The table lists the mean nearest-neighbour distance, density and maximum zone-centre phonon frequency without LO shift of 17 crystals that contain iridium, calculated with PET-OMAD-S in UPET.

```
crystal              mean nearest-neighbour distance (Å)  density (g/cm³)  max. phonon at Γ, no LO shift (cm⁻¹)
LuIr (CsCl type)                                   2.873           16.705                                 125.7
AuIr (CsCl type)                                   2.720           20.859                                 177.4
In2CuIr (P4/mmm)                                   2.787           12.178                                 197.7
PtIr3 (P-6m2)                                      2.690           22.378                                 204.5
ScIr (CsCl type)                                   2.761           12.150                                 210.9
TiAgIr2 (P4/mmm)                                   2.717           15.367                                 223.5
GaIr2As (P-6m2)                                    2.527           13.653                                 224.6
IrSe2 (Pa-3)                                       2.482           10.752                                 236.7
CuIr (R-3m)                                        2.612           16.422                                 250.9
Ti2IrMo (Heusler)                                  2.675           10.821                                 261.7
Mn3Ir (P6_3/mmc)                                   2.448           13.177                                 282.0
PdIrGe (P4/nmm)                                    2.413           13.369                                 285.9
Al6RhIr (P-6m2)                                    2.677            6.654                                 413.6
IrRuSi2 (P4/mmm)                                   2.537           11.411                                 426.5
BaScIr6Si4 (P6/mmm)                                2.543           12.274                                 512.4
AlCuIr (Imma)                                      2.447           12.177                                 542.2
IrO2 (rutile)                                      1.953           11.792                                 773.8
```

As a rule, a larger mean nearest-neighbour distance goes with a lower maximum zone-centre phonon frequency without LO shift, though the pattern is not strict. The trend does not hold everywhere. Compared with GaIr2As, Al6RhIr has a larger mean nearest-neighbour distance (2.677 Å against 2.527 Å), but its maximum zone-centre phonon frequency without LO shift is higher (413.6 cm⁻¹ against 224.6 cm⁻¹).